**Computed formation energy, minimum direct gap and mean nearest-neighbour distance for a set of crystals that contain rubidium**

Below we give the formation energy, minimum direct gap and mean nearest-neighbour distance for 9 crystals that contain rubidium, as calculated with revPBE+D3(BJ) in CP2K 2026.2. These calculations do not show whether all of these crystals can be made, and some of them exist only on paper.

\begin{tabular}{lrrr}
\hline
crystal & formation energy (eV/atom) & minimum direct gap (eV) & mean nearest-neighbour distance (Å) \\
\hline
RbNaI2O8 (R-3m) & -0.36 & 1.80 & 2.003 \\
RbAgO (P4/nmm) & -0.20 & 0.61 & 2.268 \\
RbKO (P4/nmm) & -0.97 & 1.54 & 2.589 \\
Rb2InAgCl6 (Fm-3m) & -1.53 & 0.97 & 2.790 \\
Rb2GeSnIBr5 (Pmmm) & -1.35 & 0.21 & 3.055 \\
Rb2SnPbIBr5 (Pmmm) & -1.41 & 0.81 & 3.161 \\
RbPbBr3 (cubic perovskite) & -1.48 & 1.55 & 3.210 \\
RbBr (rock salt) & -2.04 & 4.46 & 3.488 \\
RbBr (CsCl type) & -2.04 & 4.36 & 3.599 \\
\hline
\end{tabular}

The mean nearest-neighbour distance ranges from 2.003 Å for RbNaI2O8 to 3.599 Å for RbBr (CsCl type). A larger mean nearest-neighbour distance mostly goes with a lower formation energy in this set. Rb2SnPbIBr5 and Rb2InAgCl6 illustrate a departure: the mean nearest-neighbour distance is 3.161 Å for Rb2SnPbIBr5 and 2.790 Å for Rb2InAgCl6, but the formation energy of Rb2SnPbIBr5 (-1.41 eV/atom) is higher than that of Rb2InAgCl6 (-1.53 eV/atom).